The formation energy and mean nearest-neighbour distance of 14 crystals of space group P6/mmm were calculated with PET-OMat-S in UPET and are tabulated below.

```
crystal	formation energy (eV/atom)	mean nearest-neighbour distance (Å)
YAg3Si2	-0.07	2.74
YNi5	-0.33	2.49
HfB2	-1.00	2.05
BaAg5	-0.18	2.98
Li2Pd	-0.38	2.53
YZn3C2	0.63	2.38
CeGa2	-0.58	2.73
LaFe5	0.06	2.57
Sc2Ta2Al3	-0.32	2.73
AlNi	-0.50	2.46
LiRu3Si2	-0.10	2.55
CaAg3Pt2	-0.31	2.83
CrP2	0.46	2.45
RhPb	-0.07	2.82
```

The formation energy of these crystals shows no clear dependence on their mean nearest-neighbour distance. The mean nearest-neighbour distance of AlNi (2.46 Å) is close to that of CrP2 (2.45 Å), while the formation energy is -0.50 eV/atom and 0.46 eV/atom respectively. The highest formation energy, 0.63 eV/atom, belongs to YZn3C2, the lowest, -1.00 eV/atom, to HfB2.